Calculated band gap and mean nearest-neighbour distance of crystals that contain aluminium

For 9 crystals that contain aluminium, the band gap and mean nearest-neighbour distance given here were obtained from LDA calculations carried out with CP2K. The mean atomic mass needs no calculation of the crystal and is obtained from the formula alone.

```
crystal	structure	band gap (eV)	mean atomic mass (u)	mean nearest-neighbour distance (Å)
Al2GaN3	P3m1	3.0	27.6	1.883
YAl3N4	Pm-3m	1.4	28.2	2.161
AlGaIn2P4	Pmm2	1.3	56.3	2.401
Al2S3	P-3m1	0.9	30.0	2.340
Al7InP4N4	Cm	0.3	30.2	2.024
Cr2AlC	P6_3/mmc	0.0	35.7	2.097
AlSb	rock salt	0.0	74.4	2.828
MnAl	CsCl type	0.0	41.0	2.488
Al8CoNi3	P4/mmm	0.0	37.6	2.401
```

Averaged over the 3 entries that contain nitrogen, the band gap is 1.6 eV, compared with 0.4 eV for the rest. In general, a higher mean atomic mass goes along with a smaller band gap in this set. This is not without exceptions. AlGaIn2P4, whose mean atomic mass of 56.3 u is higher than that of Cr2AlC (35.7 u), has a band gap of 1.3 eV, which is larger than the 0.0 eV of Cr2AlC.